The values in this table were calculated, not taken from elsewhere: density of states near the Fermi level and substitution energy for 7 sulfur-doped crystals, from PBEsol runs in VASP.

```
crystal   crystal structure                     defect  DOS within 0.4 eV of the Fermi level (states/eV per atom)  substitution energy (eV)
TaNbN                  P31m  S-doped, cell of 27 atoms                                                        0.5                      2.99
ZrNiP2               P4/nmm  S-doped, cell of 32 atoms                                                        0.5                      0.11
In3Sb2P                P3m1  S-doped, cell of 24 atoms                                                        0.1                     -0.43
MnTe                   Cmcm  S-doped, cell of 32 atoms                                                        0.7                     -0.72
HfN               rock salt  S-doped, cell of 32 atoms                                                        0.3                      3.08
Hf4C3N                 Cmmm  S-doped, cell of 32 atoms                                                        0.2                      1.93
Ti3Nb2N5               C2/m  S-doped, cell of 30 atoms                                                        0.4                      2.52
```

Of all the crystals in the table, S-doped MnTe came out with the highest density of states near the Fermi level, 0.7 states/eV per atom, while S-doped In3Sb2P came out with the lowest density of states near the Fermi level, 0.1 states/eV per atom. Across these crystals, knowing the substitution energy told little about the density of states near the Fermi level. The defects were neutral, and their energies were for atoms exchanged with the pure elements.